Each row is one of 12 crystals that contain oxygen. The columns give the mean nearest-neighbour distance and minimum direct gap. These were calculated in CP2K 2026.2 with PBE+D3(BJ).

| crystal | mean nearest-neighbour distance (Å) | minimum direct gap (eV) |
|---|---|---|
| MgO (P6_3/mmc) | 2.033 | 3.178 |
| KLi7O4 (P-43m) | 2.061 | 4.263 |
| SiO2 (Pna2_1) | 1.618 | 5.813 |
| BaO (rock salt) | 2.798 | 2.012 |
| LiGaO2 (P4/mmm) | 1.922 | 0.913 |
| BPO4 (I222) | 1.519 | 6.276 |
| CeO2 (rutile) | 2.256 | 2.192 |
| Al2O3 (R-3c) | 1.861 | 6.042 |
| ZnSnO2 (I4mm) | 2.118 | 1.249 |
| SiO2 (P6_3/mmc) | 1.613 | 6.716 |
| As2O3 (Fdd2) | 1.827 | 3.240 |
| Lu2AlGaO6 (C2/m) | 1.988 | 3.524 |

The mean nearest-neighbour distance is largest for BaO (2.798 Å) and smallest for BPO4 (1.519 Å). Crystals with a larger mean nearest-neighbour distance mostly have a smaller minimum direct gap. Compare KLi7O4 and LiGaO2. KLi7O4 has a larger mean nearest-neighbour distance, 2.061 Å against 1.922 Å. Yet its minimum direct gap is larger, 4.263 eV against 0.913 eV.